## Table of effective electron mass and band gap for crystals of space group I4mm that contain bromine

Below are the effective electron mass and band gap of 8 crystals of space group I4mm that contain bromine. All values come from calculations with r2SCAN in VASP.

```
crystal	electron mass (mₑ)	band gap (eV)
Cs2AgBiI5Br	0.230	1.16
Cs2SnPbBrCl5	0.273	1.57
Cs2SnI4BrCl	0.343	0.76
Cs2SnBr5Cl	0.442	1.91
Cs2SnI5Br	0.276	0.55
Rb2SnI4BrCl	0.310	0.76
Cs2SiI5Br	0.353	0.62
K2SnI4BrCl	0.292	0.80
```

Sorting the crystals by band gap leaves the effective electron mass without any clear order, so the two appear unrelated in this set. Consider K2SnI4BrCl 0.292 mₑ, Rb2SnI4BrCl 0.310 mₑ, Cs2SnI4BrCl 0.343 mₑ. Replacing one element with the next one down its group raises the effective electron mass at every step. The largest effective electron mass belongs to Cs2SnBr5Cl, at 0.442 mₑ. The smallest effective electron mass belongs to Cs2AgBiI5Br, at 0.230 mₑ.

The calculations say nothing about whether all of these crystals can be made. Some of them have so far only been described on paper.